For 6 crystals of space group P-6 that contain germanium, the lattice parameter c, formation energy and mean nearest-neighbour distance were calculated in SIESTA 5.4.2 with LDA, and the table collects the results. Whether all of these crystals can be made was not settled by the calculations, and some are known only on paper.

| crystal | c (Å) | formation energy (eV/atom) | mean nearest-neighbour distance (Å) |
|---|---|---|---|
| Ti3Co3SiGe2 | 3.7076 | -0.7560 | 2.38 |
| Ru3Mo3SiGe2 | 3.8651 | -0.1173 | 2.45 |
| Ni3Mo3SiGe2 | 3.7729 | -0.3211 | 2.36 |
| Ti3Co3Si2Ge | 3.6376 | -0.8420 | 2.38 |
| Ir3Mo3SiGe2 | 3.8872 | -0.2118 | 2.43 |
| Co3Mo3SiGe2 | 3.7021 | -0.2704 | 2.36 |

- The lowest formation energy in the table belonged to Ti3Co3Si2Ge (-0.8420 eV/atom), the highest to Ru3Mo3SiGe2 (-0.1173 eV/atom).
- Crystals with a larger lattice parameter c mostly had a higher formation energy as well.
- A counterexample was Ti3Co3SiGe2 compared with Co3Mo3SiGe2. Its lattice parameter c of 3.7076 Å exceeded the 3.7021 Å of Co3Mo3SiGe2, but its formation energy of -0.7560 eV/atom was lower than the -0.2704 eV/atom of Co3Mo3SiGe2.
- The mean formation energy was -0.6228 eV/atom for the 3 crystals that contain cobalt, against -0.2167 eV/atom for the rest.
- Ti3Co3SiGe2 and Co3Mo3SiGe2 had nearly the same lattice parameter c, 3.7076 Å and 3.7021 Å, but clearly different formation energy: -0.7560 eV/atom against -0.2704 eV/atom.